**Results for point defects in crystals that contain ruthenium: maximum atomic spin moment, distance to the site's neighbours and density of states near the Fermi level**

The table lists 8 point defects in crystals that contain ruthenium with their maximum atomic spin moment, distance to the site's neighbours and density of states near the Fermi level. All values were calculated with PBE in VASP.

| crystal | crystal structure | defect | max. spin moment of an atom (μB) | mean distance to neighbours (Å) | DOS within 0.4 eV of the Fermi level (states/eV per atom) |
|---|---|---|---|---|---|
| Fe2Ni3PdRu2 | P4mm | 16.7% Ag | 2.9 | 2.69 | 1.25 |
| Al6Co5Ru | P4/mmm | Mn-doped, cell of 24 atoms | 2.2 | 2.53 | 0.48 |
| SrRuO3 | Imma | 8.33% Cl | 1.3 | 2.34 | 0.56 |
| CoNiRu | P3m1 | 25% Au | 1.8 | 2.65 | 1.39 |
| Al2CoRu | Heusler | Mo-doped, cell of 32 atoms | 1.1 | 2.63 | 0.51 |
| Co3Rh2Ru | P3m1 | 8.33% Ni | 1.8 | 2.59 | 1.20 |
| GdRu2Si2 | I4/mmm | 10% Au | 6.8 | 2.52 | 0.50 |
| GaRu3 | P6_3/mmc | Si-doped, cell of 24 atoms | 0.2 | 2.66 | 1.31 |

At the top of the range lies CoNiRu with 25% Au, with a density of states near the Fermi level of 1.39 states/eV per atom. At the bottom lies Mn-doped Al6Co5Ru, with 0.48 states/eV per atom. On the whole, the distance to the site's neighbours is larger where the density of states near the Fermi level is higher. This is a tendency, not a law. Compare SrRuO3 with 8.33% Cl and Mn-doped Al6Co5Ru. The density of states near the Fermi level of SrRuO3 with 8.33% Cl is higher, at 0.56 states/eV per atom against 0.48 states/eV per atom. Yet its distance to the site's neighbours is smaller: 2.34 Å against 2.53 Å.